**Worked example: densities of states near the Fermi level of crystals that contain tin**

The table holds calculated densities of states near the Fermi level for 12 crystals that contain tin. The method was PBE, and the program was FLEUR. Before these calculations, the structures had been relaxed with r2SCAN. Note the mean atomic mass column. It is taken from the formula, not from the calculations.

| crystal | structure | mean atomic mass (u) | DOS within 0.2 eV of the Fermi level (states/eV per atom) |
|---|---|---|---|
| LuAuSn | half-Heusler | 163.5 | 0.074 |
| AgSn | NiAs type | 113.3 | 0.374 |
| Nb3Sn | Pm-3n | 99.4 | 1.473 |
| CuPd2Sn | P-6m2 | 98.8 | 0.408 |
| ScSn2 | cubic Laves | 94.1 | 1.238 |
| Cu3Ag3Sn2 | Pm | 94.0 | 0.259 |
| Ag2SnPbS4 | C2/m | 83.7 | 0.215 |
| Zr2SnC | P6_3/mmc | 78.3 | 0.404 |
| SiSn | Cm | 73.4 | 0.058 |
| Nb3GeSnC3 | Pmm2 | 63.3 | 0.400 |
| SnGeSiC | P3m1 | 57.9 | 0.054 |
| Ti2SnC | P6_3/mmc | 56.6 | 0.460 |

The density of states near the Fermi level ranges from 0.054 states/eV per atom for SnGeSiC to 1.473 states/eV per atom for Nb3Sn. There is no clear connection between the mean atomic mass and the density of states near the Fermi level in these data. The mean atomic mass of Nb3Sn is 99.4 u, close to the 98.8 u of CuPd2Sn. The density of states near the Fermi level, however, is 1.473 states/eV per atom for Nb3Sn and 0.408 states/eV per atom for CuPd2Sn.